Screening of crystals of space group P3m1: density, volume per atom and maximum zone-centre phonon frequency without LO shift

The table below lists the density, volume per atom and maximum zone-centre phonon frequency without LO shift of 8 crystals of space group P3m1, calculated with PBEsol in the unnamed plane-wave code.

| crystal | density (g/cm³) | volume per atom (Å³) | max. phonon at Γ, no LO shift (cm⁻¹) |
|---|---|---|---|
| Al2InAsP2 | 3.707 | 22.818 | 428.29 |
| ZnHgTeSe | 6.947 | 28.237 | 174.94 |
| Si2GeSn | 4.273 | 24.047 | 429.99 |
| Ti2AlPt | 8.390 | 15.725 | 334.61 |
| AlGa5BiAs5 | 5.509 | 24.094 | 354.70 |
| Al3GaIn2P6 | 3.567 | 21.964 | 450.83 |
| GePbC2 | 8.453 | 14.923 | 726.97 |
| AlIn3Sb3N | 5.559 | 28.032 | 500.00 |

The density ranges from 3.567 g/cm³ for Al3GaIn2P6 to 8.453 g/cm³ for GePbC2. Taken across the table, volume per atom and density vary without any evident pattern between them. Density equals the mean atomic mass over the volume per atom. If the mass is given in u and the volume in Å³, the quotient times 1.6605 yields g/cm³. The mean density is 4.278 g/cm³ for the 3 entries that contain indium and 6.714 g/cm³ for all other entries.